Sheets that contain tellurium and their calculated electron affinity and minimum direct gap

We calculated the electron affinity and minimum direct gap of 18 sheets that contain tellurium with PBE0@PBE as implemented in GPAW 26.7.0, and the table that follows reports the values obtained. All calculations start from crystal structures that had been relaxed beforehand with PBE+D3(BJ).

```
crystal                              form  electron affinity (eV)  minimum direct gap (eV)
Bi2Te2Se                         3 layers                    4.37                     1.01
Bi2Te3                           3 layers                    4.09                     1.19
SbAsTe2S                         3 layers                    3.83                     1.21
As2Te3                           3 layers                    3.89                     1.41
Bi2Te2S                          2 layers                    4.19                     1.41
BiSbTeSe2         turned 180°, Se over Sb                    4.22                     1.54
Sb2Te3                           2 layers                    3.65                     1.55
Bi2TeSe2                         3 layers                    4.42                     1.60
CdPbTe2                          2 layers                    4.13                     2.02
BiSbTe2S                     single layer                    3.86                     2.06
Bi3SbTe6                     single layer                    3.83                     2.16
TeI                          single layer                    4.04                     2.21
Bi5SbTe9                     single layer                    3.83                     2.22
GaTe        turned 180°, Te over a hollow                    3.40                     2.41
MoTeSe                           4 layers                    3.16                     2.51
In8Te2Se5S                   single layer                    3.73                     2.93
InTe                         single layer                    3.29                     2.93
GaTeCl                           2 layers                    3.66                     3.76
```

Crystals with a larger electron affinity tend to have a smaller minimum direct gap, although the trend is not strict. One pair that departs from this trend is CdPbTe2 and SbAsTe2S. Although the electron affinity of CdPbTe2 is larger (4.13 eV compared with 3.83 eV), its minimum direct gap of 2.02 eV is larger than the 1.21 eV found for SbAsTe2S.

A second departure from this tendency appears for Bi2TeSe2 and Bi2Te3: although Bi2TeSe2 has the larger electron affinity (4.42 eV against 4.09 eV), its minimum direct gap of 1.60 eV is larger than the 1.19 eV found for Bi2Te3. Averaged over the 8 crystals that contain bismuth, the minimum direct gap comes to 1.65 eV, compared with 2.29 eV for the others.